This table contains the elastic constant C44, longitudinal speed of sound, bulk modulus and elastic constant C13 of 9 crystals of space group P-6m2. All values were obtained from calculations with PBEsol in VASP.

| crystal | C44 (GPa) | longitudinal speed of sound (km/s) | bulk modulus (GPa) | C13 (GPa) |
|---|---|---|---|---|
| TiWN2 | 234.49 | 7.768 | 341 | 141.95 |
| ZrHf3N4 | 144.20 | 6.469 | 281 | 138.49 |
| ZrTaAlC | 121.92 | 6.115 | 168 | 105.33 |
| Mg2PCl | 26.98 | 5.947 | 51 | 25.46 |
| MgZnSe2 | 23.78 | 4.250 | 57 | 35.42 |
| Ag3Pd | 32.38 | 4.188 | 136 | 87.41 |
| MgCdSe2 | 20.15 | 3.960 | 54 | 33.66 |
| Ag2AuPd | 36.14 | 3.942 | 151 | 107.77 |
| MgHgSe2 | 15.67 | 3.417 | 53 | 37.00 |

A tendency can be observed for the longitudinal speed of sound to be higher in crystals whose elastic constant C44 is higher, though not without exceptions. Ag2AuPd departs from this tendency: its elastic constant C44 is higher than that of MgZnSe2 (36.14 GPa against 23.78 GPa), yet its longitudinal speed of sound is lower (3.942 km/s against 4.250 km/s).